## Calculated values: densities of states near the Fermi level of crystals that contain titanium

For 15 crystals that contain titanium, the table gives the densities of states near the Fermi level as calculated with PBE in SIESTA. Mean atomic masses are obtained from the formulas alone and are not results of the calculations.

| crystal | structure | DOS within 0.2 eV of the Fermi level (states/eV per atom) | mean atomic mass (u) |
|---|---|---|---|
| TiWCN | R3m | 0.336 | 64.4 |
| Ti2TaVSi4 | Pmmm | 0.538 | 55.0 |
| Ti2TaPdSi4 | Pmmm | 0.716 | 61.9 |
| TiAs | NiAs type | 0.836 | 61.4 |
| Ti3CoPd2Ge3 | Amm2 | 0.765 | 70.4 |
| TiAu2 | I4/mmm | 0.575 | 147.3 |
| Ti3Sn | Cmcm | 0.987 | 65.6 |
| Ti3TaN4 | P-3m1 | 0.622 | 47.6 |
| Zr2TiNbSi4 | Pmm2 | 0.532 | 54.4 |
| TiNbCu2 | Pmm2 | 0.733 | 67.0 |
| Y3TiO6 | Cm | 0.270 | 41.1 |
| ZrTiC2 | R-3m | 0.154 | 40.8 |
| TiIn | WC type | 1.350 | 81.3 |
| ZrTi3N4 | R-3m | 0.406 | 36.4 |
| ZrTiCo4Si4 | C2/m | 0.552 | 48.7 |

Crystals with a higher density of states near the Fermi level tend to have a higher mean atomic mass. Compared with TiWCN, Ti3TaN4 has the higher density of states near the Fermi level (0.622 states/eV per atom against 0.336 states/eV per atom), yet its mean atomic mass is lower, at 47.6 u against 64.4 u. The density of states near the Fermi level is highest for TiIn (1.350 states/eV per atom) and lowest for ZrTiC2 (0.154 states/eV per atom).